The table lists the density, formation energy, lattice parameter a and effective electron mass of 6 crystals of space group Pmc2_1, calculated with HSE06 in VASP.

| crystal | density (g/cm³) | formation energy (eV/atom) | a (Å) | electron mass (mₑ) |
|---|---|---|---|---|
| ZnAlNO | 4.58 | −1.61 | 3.1488 | 0.280 |
| MgAlNO | 3.05 | −2.08 | 3.1847 | 0.312 |
| AlCdNO | 5.50 | −1.36 | 3.2217 | 0.254 |
| ZnBeS2 | 3.39 | −1.03 | 3.6020 | 0.377 |
| MgZnSe2 | 4.16 | −1.13 | 4.1143 | 0.172 |
| ZnBeTe2 | 5.37 | −0.53 | 4.1333 | 0.308 |

The lattice parameter a is largest for ZnBeTe2, at 4.1333 Å, and smallest for ZnAlNO, at 3.1488 Å. The lattice parameter a is usually larger where the formation energy is higher.

ZnAlNO runs against this trend: its formation energy is higher than that of MgAlNO (−1.61 eV/atom against −2.08 eV/atom), yet its lattice parameter a is smaller (3.1488 Å against 3.1847 Å). The mean lattice parameter a is 3.1851 Å among the 3 crystals that contain oxygen and 3.9499 Å among the rest.